Here we compare 14 palladium-doped crystals that contain platinum. For each one the table gives the change in volume per atom and density of states near the Fermi level. The values come from PBEsol calculations in the unnamed code.

```
crystal	crystal structure	defect	change in volume (%)	DOS within 0.4 eV of the Fermi level (states/eV per atom)
CoPtSi2	Pmn2_1	Pd-doped, cell of 32 atoms	-0.191	0.262
Pt2Si	P31m	Pd-doped, cell of 27 atoms	-0.156	0.193
PtSi	Pnma	Pd-doped, cell of 32 atoms	-0.141	0.249
TiPt3	P6_3/mmc	Pd-doped, cell of 32 atoms	-0.117	0.540
MnPt3	Cu3Au type	Pd-doped, cell of 32 atoms	-0.108	0.878
Cu3Pt	Cu3Au type	Pd-doped, cell of 32 atoms	-0.106	0.501
FePt3	P4/mmm	Pd-doped, cell of 32 atoms	-0.098	0.930
AgPt3	Cu3Au type	Pd-doped, cell of 32 atoms	-0.089	0.880
AlPt3	Cu3Au type	Pd-doped, cell of 32 atoms	-0.071	0.602
Pt5Rh	P4/mmm	Pd-doped, cell of 54 atoms	-0.070	1.511
Al6NiPt3	P3m1	Pd-doped, cell of 30 atoms	-0.065	0.221
Ag3Pt	Cu3Au type	Pd-doped, cell of 32 atoms	-0.034	0.352
NaPt3B	P6/mmm	Pd-doped, cell of 30 atoms	-0.022	0.286
SrPt3P	P4/nmm	Pd-doped, cell of 30 atoms	0.121	0.395
```

The density of states near the Fermi level of Pd-doped Pt5Rh is 1.511 states/eV per atom. This is the highest value here. The lowest value belongs to Pd-doped Pt2Si, at 0.193 states/eV per atom. The density of states near the Fermi level neither rises nor falls in any clear way with the change in volume per atom here. The 3 crystals that contain silicon have a mean density of states near the Fermi level of 0.235 states/eV per atom. The others have a mean of 0.645 states/eV per atom.